### Table: maximum shift of a host atom and gap between filled and empty levels for oxygen interstitials

The table below lists the maximum shift of a host atom and gap between filled and empty levels of 16 oxygen interstitials, all calculated with r2SCAN in VASP.

| crystal | crystal structure | defect | max. shift of a host atom (Å) | gap between filled and empty levels (eV) |
|---|---|---|---|---|
| GaInN2 | R3m | O interstitial, cell of 29 atoms | 0.59 | 0.790 |
| GeO2 | P4_2/mnm | O interstitial, cell of 25 atoms | 0.80 | 2.451 |
| CaCl2 | fluorite | O interstitial, cell of 25 atoms | 0.69 | 4.701 |
| Ba2ZnN2 | I4/mmm | O interstitial, cell of 26 atoms | 0.21 | 0.000 |
| Ga2InAs3 | Pm | O interstitial, cell of 25 atoms | 0.43 | 0.529 |
| GaIn3P4 | P-43m | O interstitial, cell of 33 atoms | 0.48 | 1.236 |
| LuTaO4 | P2/c | O interstitial, cell of 25 atoms | 0.52 | 4.327 |
| KInS2 | R-3m | O interstitial, cell of 29 atoms | 0.24 | 2.264 |
| Mg6SbAs3 | Cm | O interstitial, cell of 31 atoms | 1.86 | 1.003 |
| BaS | rock salt | O interstitial, cell of 33 atoms | 0.21 | 2.614 |
| B3P2N | Imm2 | O interstitial, cell of 31 atoms | 0.55 | 0.895 |
| Mg3P2 | P-3m1 | O interstitial, cell of 31 atoms | 0.58 | 1.691 |
| Sc2AlInO6 | R3 | O interstitial, cell of 41 atoms | 0.78 | 4.466 |
| ZrTiO4 | Pc | O interstitial, cell of 25 atoms | 0.37 | 2.948 |
| ZnCdTe2 | P-4m2 | O interstitial, cell of 33 atoms | 0.59 | 1.430 |
| AlN | wurtzite | O interstitial, cell of 37 atoms | 0.56 | 4.662 |

The O interstitial in CaCl2 comes out with the largest gap between filled and empty levels, at 4.701 eV, while the O interstitial in Ba2ZnN2 has the smallest gap between filled and empty levels, at 0.000 eV. The maximum shift of a host atom and the gap between filled and empty levels show no obvious trend against each other in this set. With a maximum shift of a host atom of 0.55 Å for the O interstitial in B3P2N and 0.56 Å for the O interstitial in AlN, the two are almost equal there, yet the gap between filled and empty levels is 0.895 eV against 4.662 eV.